**Calculated electron affinity, ionisation energy and minimum direct gap for films that contain magnesium**

For 11 films that contain magnesium, electron affinity, ionisation energy and minimum direct gap were computed using PBEsol+D3 in SIESTA, and the results are collected below. Structures used here were first relaxed at the PBEsol level.

| crystal | crystal structure | film | electron affinity (eV) | ionisation energy (eV) | minimum direct gap (eV) |
|---|---|---|---|---|---|
| Mg3P2(11-20) | P-3m1 | 6.2 Å | 3.844 | 4.5 | 0.7 |
| MgCd3S4(010) | P2_1/m | 3.8 Å | 4.091 | 5.5 | 1.4 |
| MgZnO2(10-10) | R-3m | 3.5 Å | 3.733 | 5.4 | 1.7 |
| MgZn4S5(100) | I-4 | 12.8 Å | 4.191 | 5.9 | 1.7 |
| Mg2HgTe2Se(100) | Imm2 | 6.7 Å | 3.538 | 5.4 | 1.8 |
| MgZn5O6(10-10) | P31m | 4.9 Å | 3.755 | 5.9 | 2.2 |
| MgZnTe2(11-20) | R3m | 8.8 Å | 3.151 | 5.5 | 2.4 |
| MgSiN2(100) | Pna2_1 | 13.2 Å | 2.369 | 4.7 | 2.4 |
| MgZnCd2S4(010) | Cm | 4.0 Å | 3.341 | 6.4 | 3.1 |
| Mg3ZnS4(11-20) | R-3m | 3.6 Å | 2.807 | 6.2 | 3.4 |
| Na2MgCl4(100) | Pbam | 6.9 Å | 2.324 | 6.7 | 4.3 |

Of all entries, Na2MgCl4(100) has the highest ionisation energy (6.7 eV) and Mg3P2(11-20) the lowest (4.5 eV). Broadly, where the ionisation energy is higher, the minimum direct gap is larger too.

MgZn4S5(100) and MgSiN2(100) go against this: MgZn4S5(100) has the higher ionisation energy (5.9 eV against 4.7 eV), yet its minimum direct gap is smaller, 1.7 eV against 2.4 eV. Likewise for MgCd3S4(010) against Mg2HgTe2Se(100): the ionisation energy of MgCd3S4(010) is higher, 5.5 eV against 5.4 eV, yet its minimum direct gap is smaller, 1.4 eV against 1.8 eV.